### Films that contain titanium: mean nearest-neighbour distance and surface energy

The table lists the mean nearest-neighbour distance and surface energy of 11 films that contain titanium. The values were calculated with SevenNet-0 in SevenNet 0.13.0.

\begin{tabular}{lrrrr}
\hline
crystal & crystal structure & film & mean nearest-neighbour distance (Å) & surface energy (J/m²) \\
\hline
TiTaO4(010) & Cmmm & 6.8 Å & 1.942 & 0.51 \\
ZrHfTiN3(010) & Imm2 & 6.7 Å & 2.167 & 1.38 \\
TiAu4(110) & I4/m & 9.1 Å & 2.746 & 0.66 \\
TiMoN(110) & I4\_1md & 5.9 Å & 2.000 & 2.12 \\
HfTiO4(001) & P2/c & 10.2 Å & 1.945 & 1.06 \\
Sr2TiO4(100) & I4/mmm & 7.7 Å & 2.085 & 0.88 \\
Hf2TiC3(001) & Immm & 9.6 Å & 2.201 & 3.18 \\
Ti3Nb3Bi2(10-10) & R32 & 8.7 Å & 2.711 & 1.28 \\
TiRu(110) & CsCl type & 4.4 Å & 2.486 & 1.28 \\
ZrHf3Ti2N6(100) & C2/m & 9.4 Å & 2.142 & 2.40 \\
TiGe2(010) & Fddd & 10.7 Å & 2.644 & 0.79 \\
\hline
\end{tabular}

The mean nearest-neighbour distance ranges from 1.942 Å for TiTaO4(010) to 2.746 Å for TiAu4(110). The surface energy does not follow the mean nearest-neighbour distance in any clear way here.